## Data set: elastic constant C11, volume per atom and elastic constant C44 of crystals that contain scandium

This data set contains 11 crystals that contain scandium. For each, UPET with PET-OMat-S provides the calculated elastic constant C11, volume per atom and elastic constant C44.

| crystal | C11 (GPa) | volume per atom (Å³) | C44 (GPa) |
|---|---|---|---|
| ScAlGa2N4 (R3m) | 428.49 | 9.879 | 112 |
| ScGa3C3 (P6_3/mmc) | 347.75 | 12.301 | 98 |
| YSc2N3 (P-3m1) | 355.93 | 12.580 | 132 |
| ScHfMn4 (F-43m) | 178.98 | 13.990 | 12 |
| Sc2V2CoCu (P4/mmm) | 142.31 | 15.593 | 60 |
| ScZrPd4 (F-43m) | 199.75 | 17.483 | 82 |
| LiScAuSn (F-43m) | 69.28 | 18.860 | 40 |
| ScTaSbP (P-6m2) | 140.41 | 19.958 | 83 |
| NaLi6Sc (R-3m) | 25.37 | 22.146 | 5 |
| MgSc4MnSe8 (F-43m) | 75.20 | 25.057 | 27 |
| ScAlIn2As4 (P3m1) | 81.62 | 27.876 | 14 |

The table's largest volume per atom belongs to ScAlIn2As4 (27.876 Å³), its smallest to ScAlGa2N4 (9.879 Å³). A larger volume per atom generally goes with a lower elastic constant C11 in this table. ScAlIn2As4 breaks the pattern relative to LiScAuSn. Its volume per atom is larger (27.876 Å³ against 18.860 Å³), while its elastic constant C11 is higher (81.62 GPa against 69.28 GPa).